## Table of volume per atom and density for crystals of space group Pnma that contain silicon

In this exercise we work with 6 crystals of space group Pnma that contain silicon, whose volume per atom and density were computed at the r2SCAN level in the unnamed plane-wave code. Unlike the other columns, the mean atomic mass comes from the chemical formula, not from the calculations.

```
crystal  volume per atom (Å³)  mean atomic mass (u)  density (g/cm³)
HfSi                     16.9                   103            10.14
TiSi                     14.8                    38             4.28
Ru2Si                    13.0                    77             9.80
NiSi                     11.9                    43             6.06
Ni2Si                    10.7                    48             7.56
Co2Si                    10.4                    49             7.75
```

Within this table, volume per atom and mean atomic mass show no clear relation. Of all entries, HfSi shows the largest volume per atom (16.9 Å³), while Co2Si shows the smallest (10.4 Å³).